Density of states near the Fermi level and maximum atomic spin moment for a set of crystals that contain manganese

The table lists density of states near the Fermi level and maximum atomic spin moment for 10 crystals that contain manganese, calculated with PBE in SIESTA. All crystal structures had been relaxed with PBEsol before these calculations. The mean atomic mass is given by the formula rather than calculated.

```
crystal,mean atomic mass (u),DOS within 0.2 eV of the Fermi level (states/eV per atom),max. spin moment of an atom (μB)
MnMoP2 (P-3m1),53.21,0.5,1.706
MnO2 (Pnnm),28.98,0.2,2.390
Ba2MnCoO6 (P4/mmm),48.45,0.6,2.465
Mn2Ni5Pd (Pmmm),63.72,1.0,3.197
Mn2CoAuGe2 (P-6m2),85.17,0.8,3.339
MnFeNiPt (P4mm),91.14,0.7,3.421
BaMnSn2 (I4/mmm),107.42,0.8,3.474
Cs2NaMnF6 (Fm-3m),45.77,0.5,3.655
K2MnAuF6 (Fm-3m),44.41,0.1,3.710
MnCoSn2O6 (R3),44.73,0.6,4.275
```

A higher density of states near the Fermi level generally goes with a higher mean atomic mass here, though not in every case. An exception: Mn2Ni5Pd has a higher density of states near the Fermi level than MnFeNiPt (1.0 states/eV per atom against 0.7 states/eV per atom), yet its mean atomic mass is lower (63.72 u against 91.14 u). The density of states near the Fermi level is highest for Mn2Ni5Pd (1.0 states/eV per atom) and lowest for K2MnAuF6 (0.1 states/eV per atom).